Take 11 crystals of four elements. Their densities of states near the Fermi level were worked out with r2SCAN in GPAW, and that is what the table shows. The mean atomic mass is just the formula worked out, not something the calculations produce.

| crystal | structure | DOS within 0.2 eV of the Fermi level (states/eV per atom) | mean atomic mass (u) |
|---|---|---|---|
| ZrTaV2Si4 | Pmm2 | 0.60 | 60.80 |
| HfTiW2Mo2 | Imm2 | 0.45 | 130.99 |
| TiPtIr2Si4 | Pm | 0.44 | 92.47 |
| TiTa2W2C5 | Imm2 | 0.40 | 83.75 |
| La2InAgSb4 | P-4m2 | 0.36 | 123.44 |
| BaHfGe2Cl | Cc | 0.35 | 99.31 |
| ZrNbGe2O6 | Amm2 | 0.35 | 42.54 |
| Ba2TaIrO6 | P4/mmm | 0.14 | 74.38 |
| TaNb3As2P2 | C2 | 0.14 | 83.93 |
| ZnInBiTe | R3m | 0.03 | 129.19 |
| GaBSbAs | Pmm2 | 0.03 | 69.30 |

For TiTa2W2C5 and TaNb3As2P2 the mean atomic mass barely differs (83.75 u, 83.93 u), whereas the density of states near the Fermi level clearly does (0.40 states/eV per atom, 0.14 states/eV per atom). Knowing the mean atomic mass of a crystal here doesn't tell you much about its density of states near the Fermi level, since the two aren't related in any obvious way.